### Elastic constant C11 and lattice thermal conductivity at 300 K in crystals of space group P-3m1

For 9 crystals of space group P-3m1, the table gives the elastic constant C11 and lattice thermal conductivity at 300 K as calculated with PBEsol in VASP.

```
crystal     C11 (GPa)  lattice thermal conductivity at 300 K (W/(m K))
Y2SO2           215.2                                            15.56
Li2HfN2         389.1                                            14.68
MgZn2O3         302.8                                             7.60
CaMg2P2         122.2                                             7.50
AlIn2N3         365.9                                             7.50
Y2O3            259.3                                             5.93
Sr2CaTe3         65.5                                             5.76
NaLi2LaBi2       82.7                                             3.22
CdPb2Te2S        83.1                                             1.00
```

Y2SO2 has the highest lattice thermal conductivity at 300 K in the table, 15.56 W/(m K), and CdPb2Te2S has the lowest lattice thermal conductivity at 300 K, 1.00 W/(m K). The elastic constant C11 and the lattice thermal conductivity at 300 K mostly go up together in this table. Compare AlIn2N3 and Y2SO2. The elastic constant C11 of AlIn2N3 is higher, 365.9 GPa against 215.2 GPa, but its lattice thermal conductivity at 300 K is lower: 7.50 W/(m K) against 15.56 W/(m K).